We calculated the lattice parameter a and effective electron mass of 7 crystals of space group P-6m2 that contain selenium with PBEsol in the unnamed plane-wave code, and the results are listed below.

```
crystal	a (Å)	electron mass (mₑ)
Mg2TeSe	4.004	0.32
La2HSeSF	4.111	0.40
La2HSe2F	4.135	0.37
Mg4As2Se	4.501	0.11
Pb6SeS5	5.001	0.27
Pb4Se3S	5.081	0.24
Pb6TeSe5	5.213	0.21
```

If you sort the crystals by effective electron mass, the lattice parameter a generally falls as you go, if not at every single step. Not all crystals follow this pattern. The effective electron mass is larger for Pb4Se3S (0.24 mₑ) than for Mg4As2Se (0.11 mₑ), whereas the lattice parameter a of Pb4Se3S (5.081 Å) is larger than that of Mg4As2Se (4.501 Å). The effective electron mass ranges from 0.11 mₑ for Mg4As2Se up to 0.40 mₑ for La2HSeSF.